The following table gathers the band gap, ionisation energy and electron affinity of 10 films with (11-20) faces. All values come from calculations with SCAN, carried out in VASP 6.6.1. The starting point for these calculations was a set of structures already relaxed with r2SCAN.

| crystal | crystal structure | film | band gap (eV) | ionisation energy (eV) | electron affinity (eV) |
|---|---|---|---|---|---|
| Al2O3(11-20) | R3m | 7.5 Å | 3.909 | 6.976 | 3.067 |
| LaLuO3(11-20) | P3m1 | 5.6 Å | 2.937 | 4.165 | 1.228 |
| Zn2TeS(11-20) | R3m | 8.1 Å | 2.232 | 5.705 | 3.473 |
| Ge(11-20) | P6_3/mmc | 6.0 Å, H-capped | 2.171 | 5.085 | 2.915 |
| Al3Ga2As5(11-20) | R3m | 8.0 Å | 1.358 | 5.444 | 4.086 |
| InSb(11-20) | wurtzite | 9.2 Å | 1.080 | 4.902 | 3.821 |
| In2AsP(11-20) | R3m | 6.3 Å | 0.787 | 5.258 | 4.471 |
| KSn2AsBr2(11-20) | P-6m2 | 8.3 Å | 0.767 | 4.272 | 3.505 |
| InAlSb2(11-20) | P3m1 | 6.7 Å | 0.653 | 5.143 | 4.490 |
| AlGa2Sb2As(11-20) | P3m1 | 6.4 Å | 0.293 | 5.036 | 4.742 |

In the table, Al2O3(11-20) has the largest band gap and AlGa2Sb2As(11-20) the smallest, with values of 3.909 eV and 0.293 eV respectively. In most cases, a crystal with a larger band gap has a smaller electron affinity, though this should be read as a tendency rather than a strict rule. Al3Ga2As5(11-20) is one case that doesn't fit. Its band gap of 1.358 eV is larger than the 0.767 eV of KSn2AsBr2(11-20). Its electron affinity of 4.086 eV is larger than the 3.505 eV of KSn2AsBr2(11-20). Averaging over the 4 crystals that contain arsenic, we obtain a band gap of 0.801 eV, whereas the rest of the table gives 2.164 eV.